The table below gives the band gap and effective electron mass of 7 crystals of space group R3m, as calculated with PBEsol in SIESTA. Structural relaxation had been carried out beforehand with r2SCAN. The mean atomic mass is listed for reference. It follows from the formula and is not a result of the calculations.

```json
[
  {"crystal": "Ti2Si3C5", "mean atomic mass (u)": 24, "band gap (eV)": 0.936, "electron mass (mₑ)": 0.710},
  {"crystal": "KLiNb2O6", "mean atomic mass (u)": 33, "band gap (eV)": 2.107, "electron mass (mₑ)": 1.836},
  {"crystal": "ScInO3", "mean atomic mass (u)": 42, "band gap (eV)": 2.128, "electron mass (mₑ)": 0.284},
  {"crystal": "AlGa3TlP5", "mean atomic mass (u)": 60, "band gap (eV)": 0.609, "electron mass (mₑ)": 0.090},
  {"crystal": "AlIn4P5", "mean atomic mass (u)": 64, "band gap (eV)": 1.011, "electron mass (mₑ)": 0.083},
  {"crystal": "Ti4NiPt3Ge4", "mean atomic mass (u)": 94, "band gap (eV)": 0.809, "electron mass (mₑ)": 2.091},
  {"crystal": "Mg2Cd3Te5", "mean atomic mass (u)": 102, "band gap (eV)": 1.160, "electron mass (mₑ)": 0.097}
]
```

No clear relation between the band gap and the mean atomic mass can be seen in this table.